Crystals of space group Pmc2_1 that contain boron compared by formation energy, lattice parameter a and density of states near the Fermi level

The rows hold 7 crystals of space group Pmc2_1 that contain boron. Their formation energy, lattice parameter a and density of states near the Fermi level are calculated values, obtained with PBEsol in VASP 6.6.1. The mean atomic masses need no calculation. The formulas fix them.

| crystal | formation energy (eV/atom) | a (Å) | mean atomic mass (u) | DOS within 0.2 eV of the Fermi level (states/eV per atom) |
|---|---|---|---|---|
| CrFeB2 | -0.473 | 2.91 | 32.37 | 0.7 |
| FeMoB2 | -0.436 | 2.97 | 43.35 | 0.6 |
| FeCoB2 | -0.453 | 3.01 | 34.10 | 0.6 |
| HfTiB2 | -0.818 | 3.12 | 61.99 | 0.5 |
| MnFeB2 | -0.510 | 2.95 | 33.10 | 0.5 |
| HfVB2 | -0.775 | 3.06 | 62.76 | 0.4 |
| FeNiB2 | -0.414 | 3.04 | 34.04 | 0.3 |

Crystals with a larger lattice parameter a tend to have a higher mean atomic mass. Compare FeNiB2 with FeMoB2. The lattice parameter a is 3.04 Å for FeNiB2 and 2.97 Å for FeMoB2. The mean atomic mass is 34.04 u and 43.35 u. So FeNiB2 has the larger lattice parameter a and yet the lower mean atomic mass. HfTiB2 has the largest lattice parameter a in the table, 3.12 Å. CrFeB2 has the smallest lattice parameter a, 2.91 Å.